Calculated elastic constant C12, minimum optical phonon frequency, shear modulus and formation energy of crystals of space group P4/mmm

The following table gives elastic constant C12, minimum optical phonon frequency, shear modulus and formation energy for 9 crystals of space group P4/mmm. The values were obtained with SevenNet-0, as implemented in SevenNet.

| crystal | C12 (GPa) | min. optical phonon at Γ (cm⁻¹) | shear modulus (GPa) | formation energy (eV/atom) |
|---|---|---|---|---|
| Al2FeRu | 116.2 | 138 | 69.97 | −0.5419 |
| AlNi6Ru | 129.8 | 128 | 72.92 | −0.2026 |
| MnFe3Ni12 | 151.7 | 67 | 56.86 | −0.0394 |
| Mn2FeCo9 | 112.2 | 51 | 62.18 | −0.0029 |
| TaCrN2 | 424.5 | 47 | 52.47 | −0.7122 |
| HfSnSO2 | 107.1 | −123 | 58.55 | −1.9452 |
| HfTiAsC | 183.2 | −216 | 83.92 | −0.3987 |
| MgZrAl2O6 | 115.8 | −233 | 105.47 | −2.6601 |
| Sc2AlInN4 | 140.2 | −329 | 112.75 | −1.1055 |

The elastic constant C12 ranges from 107.1 GPa for HfSnSO2 to 424.5 GPa for TaCrN2. No clear link between the elastic constant C12 and the formation energy is apparent in these data.

Where the table lists a negative phonon frequency, the mode is imaginary. The corresponding structure is therefore not stable in this form.